Below are 13 crystals of space group Cmmm that contain oxygen. Their density and volume per atom were computed at the PBE level with VASP. The mean atomic masses require no calculation. They are taken from the formulas.

```
crystal   density (g/cm³)  volume per atom (Å³)  mean atomic mass (u)
CrGaO4                5.2                  9.95                  31.0
Ta2SiOF2              8.2                 14.97                  74.0
Sn2TeO3               6.4                 17.94                  68.8
Mg2CdO3               4.6                 12.56                  34.8
SrAlO4                3.7                 13.21                  29.8
Sb2TeO4               5.9                 17.42                  62.2
Ge3SnO8               6.2                 10.44                  38.7
Rb3NaO2               3.0                 28.96                  51.9
MgZn5O6               6.1                 10.07                  37.3
Mg3ZnO4               4.3                  9.72                  25.3
ZnTe3O                6.2                 24.83                  92.8
Cd2SnO3               6.7                 16.07                  65.3
Sr2SnO3               3.3                 29.10                  57.0
```

The largest volume per atom in the table belongs to Sr2SnO3, at 29.10 Å³. The smallest belongs to Mg3ZnO4, at 9.72 Å³. Compare any two crystals in the table. In most cases, the one with the larger volume per atom also has the higher mean atomic mass. An exception to the trend: Rb3NaO2 has a larger volume per atom than Ta2SiOF2 (28.96 Å³ against 14.97 Å³), but a lower mean atomic mass (51.9 u against 74.0 u). Consider only the 3 crystals that contain magnesium. Their mean volume per atom comes to 10.78 Å³. The remaining crystals give a mean of 18.29 Å³.